Here we look at 11 crystals of three elements. For each one, PET-MAD-S 1.6 calculations in UPET 0.3.1 gave the density, formation energy, Young's modulus and volume per atom shown in the table.

| crystal | density (g/cm³) | formation energy (eV/atom) | Young's modulus (GPa) | volume per atom (Å³) |
|---|---|---|---|---|
| Ca4TeSe3 (Pm-3m) | 3.91 | -2.196 | 80 | 27.8 |
| TaNbC2 (P3m1) | 11.02 | -0.717 | 332 | 11.2 |
| Ta3VB4 (Cm) | 12.32 | -0.866 | 482 | 10.7 |
| Hf3Ti5Si8 (Pm) | 6.62 | -0.807 | 229 | 15.7 |
| TaNb6P7 (P-6m2) | 7.11 | -1.102 | 276 | 15.9 |
| Mg3In3Ge2 (Pm) | 5.26 | -0.053 | 38 | 22.2 |
| Pd2Pt4Ge3 (Amm2) | 14.48 | -0.432 | 56 | 15.4 |
| Mg4AlSb (R-3m) | 2.73 | -0.168 | 73 | 25.0 |
| HfMoN2 (Pnnm) | 11.41 | -1.121 | 432 | 11.0 |
| Mg4H7F (Amm2) | 1.68 | -0.686 | 79 | 10.2 |
| GaIn2H9 (P-3m1) | 3.37 | 0.293 | 75 | 12.7 |

Among these crystals, Mg3In3Ge2 has the lowest Young's modulus (38 GPa) and Ta3VB4 the highest (482 GPa). Compare the Young's modulus and formation energy columns: a higher Young's modulus tends to go with a lower formation energy. One pair that goes against it is TaNbC2 (Young's modulus 332 GPa, formation energy -0.717 eV/atom) and Ca4TeSe3 (Young's modulus 80 GPa, formation energy -2.196 eV/atom). TaNbC2 has the higher Young's modulus, yet its formation energy is higher. The same happens with GaIn2H9 and Pd2Pt4Ge3: the Young's modulus of GaIn2H9 is higher (75 GPa against 56 GPa), but its formation energy of 0.293 eV/atom is higher than the -0.432 eV/atom of Pd2Pt4Ge3. A similar Young's modulus does not mean a similar formation energy. Ca4TeSe3 and Mg4H7F have a Young's modulus of 80 GPa and 79 GPa, but a formation energy of -2.196 eV/atom and -0.686 eV/atom.